**Table of Fermi velocity and density of states near the Fermi level for crystals of three elements**

My calculations with revPBE in SIESTA 5.4.2 gave the Fermi velocity and density of states near the Fermi level of the 12 crystals of three elements shown in the table. All structures were taken from an earlier relaxation with PBEsol. The mean atomic mass in the table is not a result of my calculations. It follows directly from the formula of each crystal.

| crystal | mean atomic mass (u) | mean Fermi velocity (×10⁵ m/s) | DOS within 0.2 eV of the Fermi level (states/eV per atom) |
|---|---|---|---|
| LiMoO2 (R-3m) | 33.7 | 6.595 | 0.245 |
| HfTiN2 (P4/mmm) | 63.6 | 7.620 | 0.395 |
| TiWC2 (Pmm2) | 63.9 | 2.662 | 0.819 |
| MnWB2 (Amm2) | 65.1 | 4.210 | 0.408 |
| MgNi2Sn (Heusler) | 65.1 | 6.456 | 0.498 |
| MnWC2 (Amm2) | 65.7 | 3.887 | 0.441 |
| Ni2CuSn (Heusler) | 74.9 | 6.203 | 0.539 |
| HfMoN2 (P-6m2) | 75.6 | 2.430 | 0.269 |
| TaWC2 (Pmm2) | 97.2 | 3.674 | 0.608 |
| HfWN2 (P-6m2) | 97.6 | 2.637 | 0.163 |
| Ni2WSn (Heusler) | 105.0 | 2.789 | 1.089 |
| MnCdTe2 (P-3m1) | 105.6 | 3.740 | 0.308 |

The density of states near the Fermi level ranges from 0.163 states/eV per atom for HfWN2 to 1.089 states/eV per atom for Ni2WSn. I also checked whether the density of states near the Fermi level depends on the mean atomic mass, but the values in the table show no clear link.